### Properties of point defects in crystals that contain lithium: distance to the site's neighbours, maximum atomic spin moment and change in volume per atom

In the following table, 11 point defects in crystals that contain lithium are compared by their distance to the site's neighbours, maximum atomic spin moment and change in volume per atom, as calculated with PBE in the unnamed plane-wave code.

| crystal | crystal structure | defect | mean distance to neighbours (Å) | max. spin moment of an atom (μB) | change in volume (%) |
|---|---|---|---|---|---|
| Li2Mn3CdO8 | R-3m | Be-doped, cell of 28 atoms | 1.6180 | 2.4 | −2.50 |
| Li4SiO4 | P-1 | N-doped, cell of 36 atoms | 1.7386 | 0.5 | 1.12 |
| LiCo2O4 | P2/m | 12.5% Fe | 1.8796 | 1.8 | 0.30 |
| LiF | rock salt | O-doped, cell of 54 atoms | 2.0551 | 0.7 | 0.50 |
| Li2TiCoO4 | C2/m | 12.5% Ni | 2.1161 | 2.4 | 0.01 |
| Li3N | P6/mmm | C-doped, +1% biaxial strain in the (0001) plane, cell of 32 atoms | 2.1303 | 0.4 | 1.18 |
| NaLiTaNbO6 | R3 | Ni-doped, cell of 40 atoms | 2.2004 | 1.2 | 0.07 |
| Li2GeO3 | Cmc2_1 | Cl-doped, cell of 36 atoms | 2.3369 | 0.1 | 5.47 |
| LiCoO2 | R-3m | 12.5% Pb, +2% biaxial strain in the (0001) plane | 2.3643 | 0.1 | 5.49 |
| Li2PNO6 | R32 | 7.14% Pt | 2.3821 | 0.7 | 1.72 |
| NaLiBrCl | R3m | Te-doped, −1.5% biaxial strain in the (0001) plane, cell of 28 atoms | 2.9783 | 0.4 | 2.16 |

There is a general tendency for the change in volume per atom to be smaller when the maximum atomic spin moment is larger. The tendency does not hold for Li2PNO6 with 7.14% Pt and N-doped Li4SiO4: Li2PNO6 with 7.14% Pt has the larger maximum atomic spin moment of the two, 0.7 μB against 0.5 μB, but its change in volume per atom, 1.72 %, is larger than that of N-doped Li4SiO4, 1.12 %.